### Densities of states near the Fermi level in a set of crystals of space group Pmn2_1

The following table covers 8 crystals of space group Pmn2_1. Their densities of states near the Fermi level are not measured values but results of PW91 calculations that I carried out with VASP. All structures had first been relaxed using PBEsol. I obtained the mean atomic mass from the formula, not from the calculations.

| crystal | DOS within 0.2 eV of the Fermi level (states/eV per atom) | mean atomic mass (u) |
|---|---|---|
| Si3C | 0.1 | 24.1 |
| PdPtGe2 | 0.3 | 111.7 |
| CuAg2Sn | 0.3 | 99.5 |
| HfTiSi2 | 0.3 | 70.6 |
| NiPtSiGe | 0.3 | 88.6 |
| TiPdSi2 | 0.4 | 52.6 |
| Ru2AsP | 0.6 | 77.0 |
| Cr2AsP | 0.9 | 52.5 |

The mean atomic mass does not follow the density of states near the Fermi level in any evident way here.